Calculated volume per atom and formation energy of crystals of space group Cmc2_1 that contain germanium

The volume per atom and formation energy given here for 10 crystals of space group Cmc2_1 that contain germanium were calculated, with PBE as the method and VASP 6.6.1 as the code. The mean atomic mass is listed for reference and follows from the formula, not from any calculation.

```
crystal      volume per atom (Å³)  mean atomic mass (u)  formation energy (eV/atom)
Sc2HfGeO7                   12.14                 41.18                       -2.83
Sc2ZrGeO7                   12.22                 33.25                       -2.80
Na2GeO3                     14.59                 27.77                       -1.80
MgGeO2                      12.38                 32.23                       -1.72
Li4GeS3O                    16.51                 23.62                       -1.23
ZnGeO2                      12.26                 42.50                       -1.16
ZrGeTe4                     32.08                112.38                       -0.52
Dy4Zn4FeGe6                 19.92                 93.54                       -0.51
GeSnTe4                     33.19                116.96                       -0.06
Si3GeC2                     13.36                 30.15                        0.15
```

The largest volume per atom belongs to GeSnTe4, at 33.19 Å³. The smallest belongs to Sc2HfGeO7, at 12.14 Å³. In most cases, the crystal with the larger volume per atom also has the higher formation energy.

Against the tendency, the formation energy of Na2GeO3 is lower than that of ZnGeO2 (-1.80 eV/atom against -1.16 eV/atom), even though Na2GeO3 has the larger volume per atom (14.59 Å³ against 12.26 Å³). The volume per atom barely separates Sc2ZrGeO7 and ZnGeO2, at 12.22 Å³ and 12.26 Å³. The formation energy does: -2.80 eV/atom against -1.16 eV/atom. The 6 crystals that contain oxygen have a mean volume per atom of 13.35 Å³, the others one of 24.64 Å³.